Table of distance to the site's neighbours, substitution energy and maximum gap near the Fermi level for point defects in crystals that contain sulfur

In this exercise we work with 9 point defects in crystals that contain sulfur, whose distance to the site's neighbours, substitution energy and maximum gap near the Fermi level were computed at the PBE level in VASP.

```json
[
  {"crystal": "Zn2SeS", "crystal structure": "P6_3mc", "defect": "Cl-doped, cell of 32 atoms", "mean distance to neighbours (Å)": 2.6163, "substitution energy (eV)": 1.337, "max. gap near the Fermi level (eV)": 1.2},
  {"crystal": "BaPt2S3", "crystal structure": "P4_12_12", "defect": "Y-doped, cell of 24 atoms", "mean distance to neighbours (Å)": 3.3701, "substitution energy (eV)": 1.594, "max. gap near the Fermi level (eV)": 1.0},
  {"crystal": "Cu3TeS3Cl", "crystal structure": "R3m", "defect": "O-doped, +0.8% biaxial strain in the (0001) plane, cell of 32 atoms", "mean distance to neighbours (Å)": 1.9826, "substitution energy (eV)": 0.557, "max. gap near the Fermi level (eV)": 0.5},
  {"crystal": "ZnCd2S3", "crystal structure": "P3m1", "defect": "Al-doped, cell of 36 atoms", "mean distance to neighbours (Å)": 2.3405, "substitution energy (eV)": 0.412, "max. gap near the Fermi level (eV)": 1.0},
  {"crystal": "AlGaCu2S4", "crystal structure": "I-4", "defect": "Hg-doped, cell of 32 atoms", "mean distance to neighbours (Å)": 2.5287, "substitution energy (eV)": 2.885, "max. gap near the Fermi level (eV)": 1.0},
  {"crystal": "Mg2ZnS3", "crystal structure": "Immm", "defect": "Ag-doped, cell of 30 atoms", "mean distance to neighbours (Å)": 2.6770, "substitution energy (eV)": 1.572, "max. gap near the Fermi level (eV)": 1.1},
  {"crystal": "Zn2CdSeS2", "crystal structure": "Imm2", "defect": "Cl-doped, cell of 30 atoms", "mean distance to neighbours (Å)": 2.6873, "substitution energy (eV)": 0.736, "max. gap near the Fermi level (eV)": 1.1},
  {"crystal": "S", "crystal structure": "P3_221", "defect": "Sb-doped, cell of 27 atoms", "mean distance to neighbours (Å)": 2.4661, "substitution energy (eV)": 0.461, "max. gap near the Fermi level (eV)": 0.9},
  {"crystal": "Sr2SeS", "crystal structure": "P4/mmm", "defect": "Sb-doped, cell of 32 atoms", "mean distance to neighbours (Å)": 3.1977, "substitution energy (eV)": 3.742, "max. gap near the Fermi level (eV)": 1.7}
]
```

As a rule, though not without exceptions, a larger distance to the site's neighbours goes together with a larger maximum gap near the Fermi level in this table. Compare Y-doped BaPt2S3 with Cl-doped Zn2SeS. With 3.3701 Å against 2.6163 Å, Y-doped BaPt2S3 has the larger distance to the site's neighbours, and still its maximum gap near the Fermi level is smaller: 1.0 eV against 1.2 eV. Of all entries, Sb-doped Sr2SeS shows the largest maximum gap near the Fermi level (1.7 eV), while O-doped Cu3TeS3Cl shows the smallest (0.5 eV).